Using Quantum ESPRESSO with PBE, the formation energy, density, volume per atom and band gap were calculated for 18 crystals that contain oxygen. The table below shows what came out.

| crystal | structure | formation energy (eV/atom) | density (g/cm³) | volume per atom (Å³) | band gap (eV) |
|---|---|---|---|---|---|
| Co3NiPd2O6 | C2/m | -0.8388 | 7.3 | 10.269 | 0.000 |
| MgO2 | rutile | -0.8393 | 2.6 | 11.792 | 0.000 |
| MgCu3O4 | P-43m | -0.9216 | 4.9 | 11.852 | 0.000 |
| LiInO2 | P4/mmm | -1.3372 | 6.0 | 10.553 | 0.000 |
| MgZn5O6 | Cm | -1.6213 | 5.0 | 12.303 | 1.106 |
| V3RuO6 | R3m | -1.6732 | 2.8 | 20.462 | 0.000 |
| LiGaO2 | R-3m | -1.9486 | 4.9 | 9.161 | 3.778 |
| AlIn2BO6 | R32 | -1.9781 | 5.2 | 11.676 | 2.148 |
| ScInO3 | R3m | -2.0212 | 4.7 | 14.671 | 0.000 |
| Mg2CdO3 | I-4m2 | -2.0454 | 4.2 | 13.682 | 1.492 |
| Sr2RuMoO6 | I4/m | -2.1612 | 6.2 | 12.498 | 0.336 |
| La3Si2N3O4 | Immm | -2.1688 | 6.6 | 12.088 | 1.017 |
| KNbO3 | cubic perovskite | -2.5227 | 4.6 | 13.042 | 1.531 |
| KLiTaNbO6 | C2 | -2.5728 | 4.8 | 14.249 | 3.711 |
| YScSi2O7 | C2/m | -3.1813 | 3.7 | 12.431 | 4.576 |
| BaSrZr2O6 | I4mm | -3.2354 | 5.6 | 14.891 | 3.271 |
| La2ScAlO6 | P4/mmm | -3.3029 | 6.0 | 12.332 | 2.985 |
| LaYSc2O6 | P-3m1 | -3.4885 | 4.7 | 14.500 | 3.263 |

In this table, a higher formation energy mostly comes with a smaller band gap. We should read this as a tendency, since not every pair of crystals follows it. One exception is given by LiGaO2 and KNbO3, with values of formation energy of -1.9486 eV/atom and -2.5227 eV/atom and values of band gap of 3.778 eV and 1.531 eV. Here the crystal with the higher formation energy, LiGaO2, has the larger band gap. For KNbO3 the formation energy is -2.5227 eV/atom, and for KLiTaNbO6 it is -2.5728 eV/atom, which is very close. The band gap of the two is not close at all: 1.531 eV compared with 3.711 eV.